### Density of states near the Fermi level and maximum atomic spin moment for a set of point defects in crystals that contain iron

I calculated the density of states near the Fermi level and maximum atomic spin moment of 12 point defects in crystals that contain iron with r2SCAN in the unnamed code, and the results are in the table below. The relaxation of the structures was done separately, with PBEsol, before these calculations.

```json
[
  {"crystal": "FeCoB", "crystal structure": "Ima2", "defect": "12.5% C", "DOS within 0.4 eV of the Fermi level (states/eV per atom)": 0.51, "max. spin moment of an atom (μB)": 2.4},
  {"crystal": "Fe2Ni", "crystal structure": "Immm", "defect": "N interstitial, cell of 28 atoms", "DOS within 0.4 eV of the Fermi level (states/eV per atom)": 0.67, "max. spin moment of an atom (μB)": 2.9},
  {"crystal": "Ba2MnFeO6", "crystal structure": "P4/mmm", "defect": "8.33% F", "DOS within 0.4 eV of the Fermi level (states/eV per atom)": 0.13, "max. spin moment of an atom (μB)": 3.3},
  {"crystal": "Fe7Co4Ni3", "crystal structure": "P4/mmm", "defect": "14.3% Cu", "DOS within 0.4 eV of the Fermi level (states/eV per atom)": 0.64, "max. spin moment of an atom (μB)": 3.1},
  {"crystal": "FeNiP", "crystal structure": "P-62m", "defect": "Fe-on-Ni antisite, cell of 27 atoms", "DOS within 0.4 eV of the Fermi level (states/eV per atom)": 0.59, "max. spin moment of an atom (μB)": 2.1},
  {"crystal": "FeNi3B4", "crystal structure": "Pm", "defect": "Co-doped, cell of 32 atoms", "DOS within 0.4 eV of the Fermi level (states/eV per atom)": 0.32, "max. spin moment of an atom (μB)": 1.6},
  {"crystal": "MnFe2Ni6Pd3", "crystal structure": "Pm", "defect": "Fe-on-Pd antisite (next to 2 Fe, 2 Mn, 6 Ni and 2 Pd), cell of 24 atoms", "DOS within 0.4 eV of the Fermi level (states/eV per atom)": 0.55, "max. spin moment of an atom (μB)": 3.7},
  {"crystal": "MnFe3", "crystal structure": "P4/mmm", "defect": "Fe vacancy (next to 4 Fe and 4 Mn), cell of 31 atoms", "DOS within 0.4 eV of the Fermi level (states/eV per atom)": 0.75, "max. spin moment of an atom (μB)": 2.8},
  {"crystal": "Fe6CoPt", "crystal structure": "R-3m", "defect": "Fe vacancy (next to 3 Co, 10 Fe and 1 Pt), cell of 31 atoms", "DOS within 0.4 eV of the Fermi level (states/eV per atom)": 0.46, "max. spin moment of an atom (μB)": 3.0},
  {"crystal": "BaFe2As2", "crystal structure": "I4/mmm", "defect": "Ga-doped, cell of 25 atoms", "DOS within 0.4 eV of the Fermi level (states/eV per atom)": 0.70, "max. spin moment of an atom (μB)": 2.4},
  {"crystal": "FePd3", "crystal structure": "Cu3Au type", "defect": "Fe vacancy, cell of 31 atoms", "DOS within 0.4 eV of the Fermi level (states/eV per atom)": 0.70, "max. spin moment of an atom (μB)": 3.5},
  {"crystal": "Fe3Ni4Pd3Pt2", "crystal structure": "P2/m", "defect": "25% Cu", "DOS within 0.4 eV of the Fermi level (states/eV per atom)": 0.63, "max. spin moment of an atom (μB)": 3.4}
]
```

Knowing the maximum atomic spin moment of one of these crystals doesn't tell you much about its density of states near the Fermi level. The Fe vacancy in MnFe3 has the highest density of states near the Fermi level in the table, 0.75 states/eV per atom, and Ba2MnFeO6 with 8.33% F the lowest, 0.13 states/eV per atom.